For 17 crystals that contain chlorine, the density and refractive index were calculated with PBE+D3(BJ), using VASP 6.6.1, and the results are collected in the following table.

```
crystal    structure  density (g/cm³)  long-wavelength refractive index
BiSCl           Pnma              6.1                             2.758
TiSnN2Cl2       Pmm2              4.1                             2.660
Bi2BrClO2       Imma              7.9                             2.536
Ag2ICl          P4mm              6.2                             2.403
GaSbI3Cl3         P3              4.3                             2.284
LuScCl2O2       P4mm              5.6                             2.090
CdCl2       fluorite              4.4                             2.083
TiCl4           P2/c              2.5                             1.995
SbCl3            R-3              2.9                             1.881
SnCl4           P2/c              3.2                             1.865
KNbCl6         F-43m              2.4                             1.836
KNbCl6         I-4m2              2.4                             1.836
BaCl2          P-62m              3.9                             1.816
Mg2Br3Cl        P2/m              3.5                             1.810
BaCl2           Pnma              3.9                             1.808
MgZnCl4         C2/m              3.0                             1.793
Mg2CdCl6        C2/m              3.0                             1.755
```

The density and the refractive index rise together in most cases, though not in every pair of crystals. BaCl2 (Pnma) departs from this trend. Its density is higher than that of TiCl4 (3.9 g/cm³ against 2.5 g/cm³), yet its refractive index is lower (1.808 against 1.995).